Calculated density and lattice parameter a of crystals of the CsCl type

Here are 11 crystals of the CsCl type with their density and lattice parameter a. Every value was computed with BLYP, and the runs were done in the unnamed plane-wave code.

```
crystal  density (g/cm³)  a (Å)
BeNi                6.13  2.637
AlNi                5.71  2.921
OsSi               13.38  3.003
TiNi                6.28  3.044
AlIr               12.82  3.051
TiPd                7.67  3.221
YRh                 7.52  3.486
LiPb                7.34  3.646
KBr                 2.83  4.116
PbTe                7.92  4.125
RbBr                3.47  4.292
```

We see no clear connection between the lattice parameter a and the density across these crystals. The mean lattice parameter a is 2.867 Å among the 3 crystals that contain nickel and 3.618 Å among the rest.

Take TiNi and AlIr. Their lattice parameter a is almost the same, 3.044 Å and 3.051 Å, but the density comes out clearly different, 6.28 g/cm³ and 12.82 g/cm³. At the top of the range, the lattice parameter a of RbBr is largest, at 4.292 Å. At the bottom sits BeNi, with 2.637 Å.